Computed band gap and ionisation energy of selected sheets that contain bromine

Here we collect calculated band gap and ionisation energy for 13 sheets that contain bromine. The calculations used HSE06@PBE and were run in GPAW. Before these calculations, the structures were relaxed with a different method, PBE+D3(BJ).

```
crystal              form  band gap (eV)  ionisation energy (eV)
Cd3HgBr3Cl5  single layer           3.88                     8.2
CaCdBr4          2 layers           4.36                     8.1
InBr3            2 layers           3.81                     8.1
MgZnBr4          2 layers           4.67                     8.0
Bi2BrClO2        2 layers           3.34                     7.9
ZnCdBr4      single layer           4.46                     7.9
AlBr3            3 layers           4.90                     7.7
BiBr3            2 layers           3.63                     7.6
SbBr3        single layer           3.21                     7.1
Mg2SnBr6     single layer           3.66                     6.8
Re3Te2Se2Br  single layer           1.29                     6.1
In2PBr       single layer           0.64                     5.8
AuBr             2 layers           2.51                     5.8
```

The band gap and the ionisation energy tend to go together in this table: a larger band gap usually comes with a higher ionisation energy. The trend does not hold for AlBr3 and InBr3. The band gap is 4.90 eV for AlBr3 and 3.81 eV for InBr3, while the ionisation energy is 7.7 eV and 8.1 eV respectively, so the ionisation energy of AlBr3 is lower.